# Crystals of space group P4/mmm that contain selenium: lattice parameter a and band gap

Below are lattice parameter a and band gap for 6 crystals of space group P4/mmm that contain selenium. Every value is a calculated result. The calculations used r2SCAN+rVV10 and were run in VASP.

| crystal | a (Å) | band gap (eV) |
|---|---|---|
| Pb2SeS | 4.27 | 0.44 |
| SrMgSe2 | 4.20 | 1.54 |
| Sn2SeS | 4.16 | 0.00 |
| Cd2TeSe | 4.15 | 0.00 |
| MgSnSe2 | 4.08 | 0.00 |
| Ge2SeS | 3.89 | 0.00 |

The lattice parameter a ranges from 3.89 Å for Ge2SeS to 4.27 Å for Pb2SeS. Sorting by lattice parameter a gives a rough picture of the band gap. Crystals with a larger lattice parameter a mostly also have a larger band gap. Compare Pb2SeS with SrMgSe2. The lattice parameter a is 4.27 Å for Pb2SeS and 4.20 Å for SrMgSe2, so it is larger for Pb2SeS. The band gap is 0.44 eV for Pb2SeS and 1.54 eV for SrMgSe2, which is smaller for Pb2SeS. Going down the group in the series Ge2SeS 3.89 Å, Sn2SeS 4.16 Å, Pb2SeS 4.27 Å, the lattice parameter a increases at every step.